# Computed maximum atomic spin moments for a set of crystals that contain molybdenum

For 19 crystals that contain molybdenum, we report the maximum atomic spin moments as obtained from calculations with PBEsol, run in Quantum ESPRESSO 7.5. The geometries come from an earlier relaxation with PBE and were kept as they were for the present calculations. The mean atomic mass in the table is not a result of the calculations but follows directly from the chemical formula.

| crystal | structure | mean atomic mass (u) | max. spin moment of an atom (μB) |
|---|---|---|---|
| Ba2FeMoO6 | Fm-3m | 52.24 | 3.57 |
| FeCo3Pt3Mo | P-4m2 | 114.23 | 3.01 |
| Ba2CoMoO6 | Fm-3m | 52.55 | 2.58 |
| Co2WMoO8 | P2 | 43.80 | 2.48 |
| MnMoN | I-4m2 | 54.97 | 2.20 |
| FeMoB | Fmmm | 54.20 | 1.90 |
| RbIn2MoF6 | Fm-3m | 52.50 | 1.63 |
| Rb2MoCl6 | Fm-3m | 53.29 | 1.31 |
| TaV2MoO8 | Cmmm | 42.23 | 1.21 |
| NbV2MoO8 | Pm | 34.89 | 1.19 |
| NbV2MoO8 | Cmmm | 34.89 | 1.11 |
| Nb3CoAgMo3 | R3 | 91.67 | 1.06 |
| ZrHfMo2O8 | C222 | 49.13 | 0.99 |
| LiMoP2O8 | P3 | 24.40 | 0.55 |
| LiMoP2O8 | P2_1/c | 24.40 | 0.50 |
| IrRu2MoO8 | Pmmm | 51.53 | 0.48 |
| Hf3MoSi4 | Pm | 92.97 | 0.32 |
| Ti2TaMoCN3 | P3m1 | 53.33 | 0.26 |
| WMoSb2 | P-3m1 | 130.83 | 0.00 |

- The mean atomic masses do not follow the maximum atomic spin moments in any clear way across this set.
- The maximum atomic spin moment is largest for Ba2FeMoO6, with 3.57 μB, and smallest for WMoSb2, with 0.00 μB.
- Taken together, the 3 crystals in the table that contain iron reach a mean maximum atomic spin moment of 2.83 μB, while the others average 1.12 μB.